Using the unnamed code with r2SCAN+rVV10, the ionisation energy and band gap were calculated for 9 films with (100) faces that contain oxygen, and the results are collected in the table below. The crystal structures used here had been relaxed beforehand with a different method, PBEsol.

```
crystal          crystal structure                   film  ionisation energy (eV)  band gap (eV)
AlIn2Cu3O6(100)               C2/m                  5.1 Å                     5.6          1.296
SiGeN2O(100)                  P2_1                  4.8 Å                     7.2          3.267
ZrO2(100)                        –  8 Å, O at the surface                     7.7          4.038
Mg4ZnO5(100)                  C2/m                 17.2 Å                     4.4          0.573
TiVO4(100)                 P-42_1m                  9.1 Å                     5.8          0.317
HfO2(100)                   Pca2_1                  7.8 Å                     7.5          4.540
TaCrO4(100)                 Pmn2_1                  9.1 Å                     5.5          1.003
SrYCoO4(100)                  I4mm                  7.4 Å                     3.4          0.288
Zr3S2O4(100)                     –  8 Å, S at the surface                     6.9          1.671
```

- ZrO2(100) has the highest ionisation energy in the table (7.7 eV), while the lowest ionisation energy belongs to SrYCoO4(100) (3.4 eV).
- Crystals with a larger band gap mostly have a higher ionisation energy as well, although this is a tendency and not a strict rule.
- An exception is TaCrO4(100): its band gap is larger than that of TiVO4(100) (1.003 eV against 0.317 eV), yet its ionisation energy is lower (5.5 eV against 5.8 eV).